Density and density of states near the Fermi level calculated for elemental crystals

The 9 elemental crystals in the table below were treated with WC in GPAW 26.7.0, and their calculated density and density of states near the Fermi level are listed.

| crystal | structure | density (g/cm³) | DOS within 0.2 eV of the Fermi level (states/eV per atom) |
|---|---|---|---|
| Ti | bcc | 4.82 | 2.15 |
| Ca | fcc | 1.64 | 1.30 |
| W | fcc | 19.01 | 1.26 |
| Ta | fcc | 16.39 | 1.22 |
| Sb | bcc | 7.80 | 0.60 |
| Sn | hcp | 7.50 | 0.52 |
| Li | hcp | 0.56 | 0.49 |
| Li | bcc | 0.56 | 0.48 |
| Zn | hcp | 7.72 | 0.20 |

Averaged over the 3 crystals that have the fcc structure, the density is 12.35 g/cm³. For the other crystals the mean is 4.83 g/cm³. We find no evident correlation between the density and the density of states near the Fermi level across these crystals.